Maximum gap near the Fermi level and substitution energy of point defects in crystals that contain strontium

The table holds calculated maximum gap near the Fermi level and substitution energy. It covers 14 point defects in crystals that contain strontium. The calculations used PBEsol in GPAW.

```
crystal      crystal structure                                                             defect  max. gap near the Fermi level (eV)  substitution energy (eV)
Sr2AsF                  P4/mmm  Te-doped, −3% biaxial strain in the (001) plane, cell of 32 atoms                                0.21                     -0.06
Sr2TaAlO6                 C2/m                                         Mg-doped, cell of 40 atoms                                3.70                      3.34
BaSrI2F2                P2_1/m                                          S-doped, cell of 24 atoms                                2.50                      5.14
Sr3CaSe4                 Pm-3m                                         Ba-doped, cell of 32 atoms                                2.00                      0.29
Sr3P4                     Fdd2                                         Se-doped, cell of 28 atoms                                0.34                      0.17
SrB4S7                  Pmn2_1                                          K-doped, cell of 48 atoms                                2.59                      3.10
SrGaGeH                   P3m1                                         Na-doped, cell of 36 atoms                                0.52                      2.14
Sr2GeS4                 P2_1/m                                         Lu-doped, cell of 28 atoms                                1.09                      1.58
NaSrAs                   P-62m                                         Te-doped, cell of 27 atoms                                0.72                      0.25
SrLi4Se2Br2             P4/mmm                                         Te-doped, cell of 36 atoms                                2.50                      0.85
Sr2ZnN2                 I4/mmm                                         Al-doped, cell of 25 atoms                                0.22                     -0.28
SrSnO3                    Imma                                         In-doped, cell of 30 atoms                                2.06                      2.51
SrTiO3        cubic perovskite                                         Ta-doped, cell of 40 atoms                                2.03                      0.58
BaSr2Ti3O9               P-3m1                                         Sc-doped, cell of 30 atoms                                2.18                      1.46
```

The maximum gap near the Fermi level and the substitution energy tend to rise together. A larger maximum gap near the Fermi level usually comes with a higher substitution energy. An exception: Ta-doped SrTiO3 has a larger maximum gap near the Fermi level than Na-doped SrGaGeH (2.03 eV against 0.52 eV). Its substitution energy is lower all the same (0.58 eV against 2.14 eV). The substitution energy ranges from -0.28 eV for Al-doped Sr2ZnN2 to 5.14 eV for S-doped BaSrI2F2. All defects carry no charge. Energies are given for exchange of atoms with the pure elements.